## Mean nearest-neighbour distance and density of crystals that contain hafnium

8 crystals that contain hafnium were calculated with PET-OMat-S in UPET. The table gives their mean nearest-neighbour distance and density. The column of mean atomic mass was taken from the formulas, not computed.

```
crystal           mean nearest-neighbour distance (Å)  mean atomic mass (u)  density (g/cm³)
HfTiSi3Ge (C2)                                 2.6164                 63.87            6.747
HfTiW2Si4 (Pmm2)                               2.5884                 88.30            9.334
HfTiCN (R3m)                                   2.2091                 63.09            9.476
Hf2Nb3CN4 (Cm)                                 2.1990                 70.37           10.163
HfCrCN (P3m1)                                  2.1203                 64.13           10.485
Hf2VN3 (P2/m)                                  2.1640                 74.99           11.369
Hf5N5O2 (C2/m)                                 2.1688                 82.87           11.791
HfTi2W3N6 (P3m1)                               2.1791                 75.82           12.179
```

The density ranges from 6.747 g/cm³ for HfTiSi3Ge to 12.179 g/cm³ for HfTi2W3N6. A higher density tends to go with a smaller mean nearest-neighbour distance in this set.

HfTi2W3N6 and HfCrCN go against this: HfTi2W3N6 has the higher density (12.179 g/cm³ against 10.485 g/cm³), yet its mean nearest-neighbour distance is larger, 2.1791 Å against 2.1203 Å. For the remaining entries the mean density is 10.952 g/cm³, against 9.434 g/cm³ for the 4 that contain titanium.